We use GPAW 26.7.0 with PBEsol to calculate the minimum direct gap, density and volume per atom of 13 crystals of three elements. The table shows the results.

```
crystal            minimum direct gap (eV)  density (g/cm³)  volume per atom (Å³)
SrReH9 (P6_3/mmc)                      3.4            4.882                 8.748
Ge2SiN4 (R3m)                          1.9            5.755                 9.454
Sc2Ge2O7 (Fd-3m)                       3.8            5.178                10.121
H4BrN (P-43m)                          4.3            2.618                10.355
Ge3PbO8 (Immm)                         0.4            7.229                10.586
SrZrN2 (R-3m)                          0.7            6.034                14.232
ZrTeO5 (Amm2)                          0.2            4.962                14.284
Na3InF6 (Fm-3m)                        4.9            3.271                15.116
Sn2P2O7 (P2_1/c)                       3.3            4.079                15.225
AuAsF4 (Cmmm)                          1.0            5.886                16.357
LuSc2F9 (Cmmm)                         5.4            3.487                17.299
Zn3HgS4 (P3m1)                         0.8            5.270                20.676
CdSiAs2 (I-42d)                        0.6            5.087                23.695
```

As a rule, the table shows a lower density for crystals whose minimum direct gap is larger. Compared with ZrTeO5, AuAsF4 goes against the trend. It has a larger minimum direct gap, 1.0 eV instead of 0.2 eV, and still its density of 5.886 g/cm³ is higher than the 4.962 g/cm³ of ZrTeO5. The same happens with Ge2SiN4 and CdSiAs2. Ge2SiN4 has the larger minimum direct gap, at 1.9 eV compared with 0.6 eV for CdSiAs2, but its density is higher, at 5.755 g/cm³ against 5.087 g/cm³.